### Table of effective hole mass, volume per atom, Debye temperature and refractive index for crystals that contain silicon

The following table contains calculated values: the effective hole mass, volume per atom, Debye temperature and refractive index of 10 crystals that contain silicon, obtained with PBEsol in VASP.

| crystal | structure | hole mass (mₑ) | volume per atom (Å³) | elastic Debye temperature (K) | long-wavelength refractive index |
|---|---|---|---|---|---|
| Si2GeSnO8 | Cmmm | 1.3 | 9.28 | 801.56 | 1.996 |
| ZrSi2GeO8 | P-1 | 1.6 | 9.35 | 814.72 | 2.088 |
| HfSiGe4N8 | R3m | 0.8 | 10.26 | 629.85 | 2.702 |
| SiGeSn2O8 | Cmmm | 1.4 | 10.36 | 658.45 | 2.088 |
| HfSiGeSnO8 | Pm | 1.7 | 10.42 | 624.64 | 2.098 |
| HfSiO4 | I4_1/amd | 2.3 | 10.69 | 600.71 | 1.992 |
| SnSiO4 | I4_1/amd | 2.4 | 10.70 | 614.78 | 1.977 |
| Hf2SiGeO8 | I-4m2 | 2.7 | 11.10 | 552.91 | 2.031 |
| SiSn2C3 | Cmc2_1 | 0.5 | 13.78 | 595.62 | 2.982 |
| Cd2SiGeP4 | I-4 | 0.2 | 21.55 | 356.21 | 3.444 |

ZrSi2GeO8 shows the highest Debye temperature in the table (814.72 K), while the lowest belongs to Cd2SiGeP4 (356.21 K). The volume per atom and the Debye temperature tend to move in opposite directions: where the volume per atom is larger, the Debye temperature is usually lower. Not every pair follows this pattern. For ZrSi2GeO8 the volume per atom is 9.35 Å³ and for Si2GeSnO8 it is 9.28 Å³, so ZrSi2GeO8 has the larger volume per atom, yet the Debye temperature of ZrSi2GeO8, 814.72 K, is higher than the 801.56 K of Si2GeSnO8. The 7 crystals that contain oxygen have a mean Debye temperature of 666.82 K, while the others have one of 527.23 K.